Using rev-vdW-DF2 in Quantum ESPRESSO, we computed the density, c-axis lattice thermal conductivity at 300 K, band gap and volume per atom of 7 crystals of two elements. The table summarizes what came out.

| crystal | density (g/cm³) | c-axis lattice thermal conductivity at 300 K (W/(m K)) | band gap (eV) | volume per atom (Å³) |
|---|---|---|---|---|
| BN (P-6m2) | 2.3 | 5.9 | 4.331 | 8.9 |
| BN (wurtzite) | 3.5 | 625.3 | 5.234 | 5.9 |
| InSe (R3m) | 5.4 | 1.5 | 0.162 | 29.9 |
| MgTe (R-3m) | 3.8 | 1.4 | 2.042 | 33.1 |
| WS2 (P6_3/mmc) | 7.6 | 3.3 | 0.953 | 18.0 |
| NiO2 (CdI2 type) | 5.1 | 3.0 | 0.785 | 9.9 |
| BeSe (P-3m1) | 4.0 | 2.7 | 2.922 | 18.4 |

The c-axis lattice thermal conductivity at 300 K spans a range from 1.4 W/(m K) for MgTe up to 625.3 W/(m K) for BN (wurtzite). In most rows, a higher c-axis lattice thermal conductivity at 300 K is paired with a smaller volume per atom. Treat this as a tendency, not a rule. A counterexample: WS2 (c-axis lattice thermal conductivity at 300 K 3.3 W/(m K), volume per atom 18.0 Å³) and NiO2 (c-axis lattice thermal conductivity at 300 K 3.0 W/(m K), volume per atom 9.9 Å³). The c-axis lattice thermal conductivity at 300 K of WS2 is higher, yet its volume per atom is larger.